For 12 crystals of two elements, we calculate the band gaps with HSE06@PBE, running the calculations in GPAW 26.7.0, and collect the results in the table below. We take the structures as relaxed with r2SCAN and do not relax them again. Unlike the other columns, the mean atomic mass needs no calculation beyond the formula itself.

```
crystal	structure	band gap (eV)	mean atomic mass (u)
Y2O3	P-3m1	5.925	45.16
HfO2	Pbca	5.875	70.16
ZrO2	Pbca	5.791	41.07
La2O3	P-3m1	5.711	65.16
LiI	wurtzite	5.310	66.92
KI	CsCl type	4.200	83.00
ZnO	rock salt	2.692	40.69
AuBr	I4_1/amd	2.641	138.44
SnC	zinc blende	1.457	65.36
Ca2Ge	antifluorite	1.107	50.93
Si7Ge3	Imm2	1.014	41.45
Si2Sn	P3m1	0.605	58.29
```

In these crystals, the band gap does not follow the mean atomic mass in any clear way. Y2O3 has the largest band gap in the table, 5.925 eV, while Si2Sn has the smallest, 0.605 eV. On average, the band gap comes to 5.199 eV for the 5 crystals that contain oxygen and to 2.333 eV for the rest.